# The net spin moment per atom and band gap of crystals of three elements from calculation

The table below lists the net spin moment per atom and band gap of 8 crystals of three elements, all calculated with PBEsol+U in VASP. Before these calculations, the structures had been relaxed with another method, PBE.

```
crystal,structure,net moment per atom (μB),band gap (eV)
K2NiF4,I4/mmm,0.0,5.4
FeCoF4,Cmmm,0.2,2.1
FeI3O9,P6_3,0.4,2.0
Rb2MnSe2,Ibam,1.0,1.6
Zn5CuO6,Cm,0.1,0.0
VWO4,Cmmm,0.0,0.0
TaVO4,Cmmm,0.0,0.0
IrMoO4,Cmmm,0.2,0.0
```

If you compare the band gap with the net spin moment per atom crystal by crystal, no clear trend appears.